Band gaps for a set of crystals of space group Pm

The band gaps of 13 crystals of space group Pm were obtained from PBE+D3(BJ) calculations run in Quantum ESPRESSO 7.5, and the results are tabulated here. The geometries used here came from an earlier relaxation with PBE. Unlike the other columns, the mean atomic mass followed directly from the chemical formula.

```
crystal     band gap (eV)  mean atomic mass (u)
Al2BiAsO6            2.99                  43.4
SiGe4SnN8            1.73                  39.2
AlGaIn2O6            1.61                  42.2
Al2GaInN4            1.57                  36.8
Mg3Zn4CdO8           1.34                  35.9
AlGaIn2P4            0.86                  56.3
Ga3InN4              0.84                  47.5
Al4Sb2AsP            0.71                  57.2
Cd3HgS4              0.60                  83.3
Cd3HgSeS3            0.42                  89.1
In8Sb3P5             0.00                  89.9
Ga4SbAs2P            0.00                  72.7
In4As2PN             0.00                  81.8
```

In most cases, a higher mean atomic mass went with a smaller band gap. One counterexample was Al2BiAsO6, whose mean atomic mass of 43.4 u was higher than that of Mg3Zn4CdO8, at 35.9 u. Its band gap, 2.99 eV, was nevertheless larger than the 1.34 eV found for Mg3Zn4CdO8. Splitting the table into the 3 crystals that contain oxygen and the rest gave mean band gaps of 1.98 eV and 0.67 eV. Not all of the crystals here are known to be makeable. Calculations of this kind did not decide this, and some exist only on paper.